The table covers 13 films with (11-20) faces. Its columns give the electron affinity, mean nearest-neighbour distance and band gap, as calculated with PBE in VASP 6.6.1.

<table>
<tr><th>crystal</th><th>crystal structure</th><th>film</th><th>electron affinity (eV)</th><th>mean nearest-neighbour distance (Å)</th><th>band gap (eV)</th></tr>
<tr><td>B2PN(11-20)</td><td>R3m</td><td>5.8 Å</td><td>4.20</td><td>1.577</td><td>1.2</td></tr>
<tr><td>InAlN2(11-20)</td><td>–</td><td>7 Å, Al at the surface</td><td>4.40</td><td>1.910</td><td>1.1</td></tr>
<tr><td>MgZn3O4(11-20)</td><td>P3m1</td><td>6.6 Å</td><td>4.15</td><td>1.927</td><td>1.8</td></tr>
<tr><td>Al2PN(11-20)</td><td>P3m1</td><td>7.0 Å</td><td>3.79</td><td>1.971</td><td>1.5</td></tr>
<tr><td>LiBiO3(11-20)</td><td>R-3c</td><td>8.2 Å</td><td>7.03</td><td>1.975</td><td>0.2</td></tr>
<tr><td>Ga2AsN(11-20)</td><td>R3m</td><td>3.6 Å</td><td>3.52</td><td>2.012</td><td>1.9</td></tr>
<tr><td>MgSnN2(11-20)</td><td>P3m1</td><td>8.6 Å</td><td>4.84</td><td>2.034</td><td>0.2</td></tr>
<tr><td>AlGa2SbP2(11-20)</td><td>P3m1</td><td>8.1 Å</td><td>4.06</td><td>2.415</td><td>1.0</td></tr>
<tr><td>AlAs(11-20)</td><td>wurtzite</td><td>12.1 Å</td><td>3.82</td><td>2.455</td><td>1.6</td></tr>
<tr><td>Al2BiAs(11-20)</td><td>R3m</td><td>4.3 Å</td><td>3.51</td><td>2.510</td><td>1.6</td></tr>
<tr><td>ZnCdTeSe(11-20)</td><td>P3m1</td><td>4.3 Å</td><td>3.41</td><td>2.517</td><td>2.4</td></tr>
<tr><td>InAuTeSe(11-20)</td><td>R3m</td><td>4.5 Å</td><td>3.75</td><td>2.607</td><td>1.9</td></tr>
<tr><td>CaCd2As2(11-20)</td><td>P-3m1</td><td>8.9 Å</td><td>3.86</td><td>2.770</td><td>0.4</td></tr>
</table>

The smallest electron affinity is found for ZnCdTeSe(11-20), with 3.41 eV. The largest is found for LiBiO3(11-20), with 7.03 eV. The table shows a tendency. The larger the band gap, the smaller the electron affinity, in most cases. The tendency does not hold for B2PN(11-20) and CaCd2As2(11-20). The band gap of B2PN(11-20) is larger: 1.2 eV against 0.4 eV. But its electron affinity is larger: 4.20 eV against 3.86 eV.